Crystals that contain aluminium: calculated Drude plasma energy and mean nearest-neighbour distance

For 19 crystals that contain aluminium, the Drude plasma energy and mean nearest-neighbour distance were calculated with PBEsol in VASP. The results are given in the following table.

\begin{tabular}{lrrr}
\hline
crystal & structure & Drude plasma energy (eV) & mean nearest-neighbour distance (Å) \\
\hline
Al3Cu & I4/mmm & 10.452 & 2.755 \\
Al4Ni & I4/mmm & 8.011 & 2.603 \\
AlCu3 & Pmm2 & 7.715 & 2.525 \\
Al5Ir & Pmmm & 7.458 & 2.662 \\
AlAg & P3m1 & 6.776 & 2.720 \\
Al3NiCu2 & P4/mmm & 6.412 & 2.516 \\
Al3Cu2Pt & P4/mmm & 6.397 & 2.596 \\
Al2NiCu2 & R3m & 5.606 & 2.504 \\
BeAlCo2 & Heusler & 5.538 & 2.348 \\
Al3PtRu2 & Cmmm & 5.092 & 2.565 \\
Al2NiRu & Heusler & 4.943 & 2.529 \\
Al3NiCuRu & Amm2 & 4.430 & 2.455 \\
AlNi3 & Cu3Au type & 4.391 & 2.488 \\
AlRu5 & P-62m & 4.328 & 2.650 \\
TiAl3Ni2 & P-3m1 & 4.316 & 2.490 \\
Sc3AlCu2 & P4/mmm & 3.776 & 2.793 \\
Ti3AlRu2 & P4/mmm & 2.808 & 2.639 \\
Mn2AlB2 & Cmmm & 2.647 & 1.992 \\
SrAl2Si2 & P-3m1 & 2.099 & 2.644 \\
\hline
\end{tabular}

The Drude plasma energy and the mean nearest-neighbour distance of these crystals do not appear to be related in any clear way. Of the crystals in the table, Al3Cu has the highest Drude plasma energy, at 10.452 eV, and SrAl2Si2 has the lowest, at 2.099 eV.